### Maximum atomic spin moment and density of states near the Fermi level of point defects in crystals that contain chromium

The table below lists the maximum atomic spin moment and density of states near the Fermi level of 9 point defects in crystals that contain chromium, all calculated with r2SCAN in the unnamed plane-wave code. All crystal structures were first relaxed with PBEsol, and the calculations were then done on those structures.

```
crystal    crystal structure                                      defect  max. spin moment of an atom (μB)  DOS within 0.4 eV of the Fermi level (states/eV per atom)
Sr2CrO4               I4/mmm                  Al-doped, cell of 35 atoms                               1.5                                                      0.316
CrCo3Si4                  R3                Co vacancy, cell of 31 atoms                               1.7                                                      0.455
CrMo3N4                P-3m1                Cr vacancy, cell of 31 atoms                               2.3                                                      0.321
MnCrO4                  Cmmm                Mn vacancy, cell of 23 atoms                               2.3                                                      0.227
Mg6ZnCrO8             P4/mmm  Mg vacancy (site 2 of 3), cell of 31 atoms                               2.4                                                      0.001
Zr4CrN5                 Immm  Zr vacancy (site 2 of 2), cell of 29 atoms                               2.5                                                      0.269
Cr2CuS4               spinel            O interstitial, cell of 29 atoms                               2.6                                                      0.312
ThCr2Si2              I4/mmm            H interstitial, cell of 26 atoms                               2.7                                                      0.481
CrNiSe2                P-3m1                   S-doped, cell of 36 atoms                               3.0                                                      0.328
```

The maximum atomic spin moment and the density of states near the Fermi level do not seem to follow each other here in any clear way.